# Crystals of two elements: calculated elastic constant C13, elastic constant C12 and mean nearest-neighbour distance

This memo covers 7 crystals of two elements. For each one the table gives the elastic constant C13, elastic constant C12 and mean nearest-neighbour distance, calculated with LDA in the unnamed plane-wave code.

```
crystal  structure  C13 (GPa)  C12 (GPa)  mean nearest-neighbour distance (Å)
TiCu       WC type      94.79        165                               2.6063
Sc4C3         R-3m      96.63        113                               2.1594
Tl4C3         R-3m      46.42         85                               2.2835
MoSi2       P6_222     134.91         84                               2.5377
InAs      wurtzite      33.40         45                               2.6071
GeTe           R3m      28.06         19                               2.8146
GeO2      P4_12_12      11.29          2                               1.7413
```

Knowing the mean nearest-neighbour distance of a crystal in this set tells me little about its elastic constant C13.